Computed effective electron mass, formation energy and volume per atom of crystals of space group R3m

The table below lists the effective electron mass, formation energy and volume per atom of 8 crystals of space group R3m, calculated with rev-vdW-DF2 in VASP.

| crystal | electron mass (mₑ) | formation energy (eV/atom) | volume per atom (Å³) |
|---|---|---|---|
| SnPbI2Br2 | 0.365 | -0.98 | 38.1 |
| ScGeBiTe4 | 0.496 | -0.53 | 30.6 |
| Ge4SnTe4S | 0.276 | -0.19 | 27.1 |
| SiSnP2 | 0.313 | -0.01 | 25.6 |
| CdPbSeS | 0.213 | -0.54 | 24.7 |
| YbGePCl | 0.394 | -1.28 | 23.9 |
| TaPb3PO8 | 0.660 | -2.05 | 15.0 |
| NbPb3PO8 | 0.669 | -2.04 | 15.0 |

The highest formation energy in the set belongs to SiSnP2 (-0.01 eV/atom), and the lowest belongs to TaPb3PO8 (-2.05 eV/atom). There is a broad tendency for the effective electron mass to move opposite to the formation energy, so that a higher formation energy mostly comes with a smaller effective electron mass.

Among the crystals that break the pattern are ScGeBiTe4 and SnPbI2Br2, where a higher formation energy for ScGeBiTe4 (-0.53 eV/atom against -0.98 eV/atom) goes with a larger effective electron mass (0.496 mₑ against 0.365 mₑ). Taking only the 4 crystals that contain lead, the formation energy averages -1.40 eV/atom, whereas the others average -0.50 eV/atom. A near match in formation energy (-0.53 eV/atom for ScGeBiTe4, -0.54 eV/atom for CdPbSeS) does not carry over to the effective electron mass, which is 0.496 mₑ for ScGeBiTe4 and 0.213 mₑ for CdPbSeS.

It should be kept in mind that calculations like these cannot tell whether all of the crystals are realisable, and some have never been made.